# Density of states near the Fermi level and work function of films that contain cobalt

This table lists density of states near the Fermi level and work function for 8 films that contain cobalt, all calculated with LDA in SIESTA 5.4.2. Before any of this, the crystal structures were relaxed using PBE.

| crystal | crystal structure | film | DOS within 0.2 eV of the Fermi level (states/eV per atom) | work function (eV) |
|---|---|---|---|---|
| FeCo(100) | – | 8 Å, Fe at the surface | 1.162 | 4.14 |
| Al2CoRu(110) | Heusler | 8.3 Å | 0.963 | 4.84 |
| Fe2CoNi(110) | P4/mmm | 4.1 Å | 0.876 | 4.85 |
| Hf3CoPd2Ge3(010) | Amm2 | 17.7 Å | 0.535 | 3.74 |
| CoAs(001) | Pnma | 11.7 Å | 0.532 | 4.95 |
| Al6CoIr5(010) | Cmmm | 12.7 Å | 0.336 | 5.14 |
| Al6Co(001) | Immm | 9.8 Å | 0.316 | 4.08 |
| CoNi2PdSi6Ge2(11-20) | – | 8 Å, Pd at the surface | 0.253 | 4.81 |

The largest work function in the table belongs to Al6CoIr5(010), at 5.14 eV, and the smallest to Hf3CoPd2Ge3(010), at 3.74 eV. There's no obvious trend connecting work function with density of states near the Fermi level in these data. Fe2CoNi(110) and CoNi2PdSi6Ge2(11-20) show that matching work function doesn't mean matching density of states near the Fermi level: 4.85 eV and 4.81 eV for work function, but 0.876 states/eV per atom and 0.253 states/eV per atom for density of states near the Fermi level.